### Crystals of space group Pmmm and their bulk modulus, density of states near the Fermi level and Drude plasma energy

The following table contains calculated bulk modulus, density of states near the Fermi level and Drude plasma energy for 10 crystals of space group Pmmm. All calculations used PBEsol and were run in the unnamed plane-wave code.

| crystal | bulk modulus (GPa) | DOS within 0.2 eV of the Fermi level (states/eV per atom) | Drude plasma energy (eV) |
|---|---|---|---|
| Ta2CoNi | 235 | 0.985 | 6.17 |
| TiCu2Mo | 181 | 0.978 | 6.20 |
| TiTaCu2 | 167 | 0.939 | 6.17 |
| TiNbCu2 | 160 | 0.909 | 6.18 |
| CoNiMo2 | 273 | 0.770 | 5.86 |
| CoNiW2 | 296 | 0.677 | 5.65 |
| AlIrWMo | 268 | 0.477 | 4.68 |
| Al5Ru | 124 | 0.402 | 6.68 |
| Al5Cu | 94 | 0.348 | 9.84 |
| Ag3Pt | 153 | 0.346 | 6.43 |

Crystals with a higher Drude plasma energy generally have a lower bulk modulus, although the trend is not without exceptions. TiCu2Mo and TiTaCu2 depart from this trend: TiCu2Mo has the higher Drude plasma energy (6.20 eV against 6.17 eV), yet its bulk modulus is higher (181 GPa against 167 GPa). Taking the 3 entries that contain nickel separately, we obtain a mean bulk modulus of 268 GPa, against 164 GPa for the rest of the table.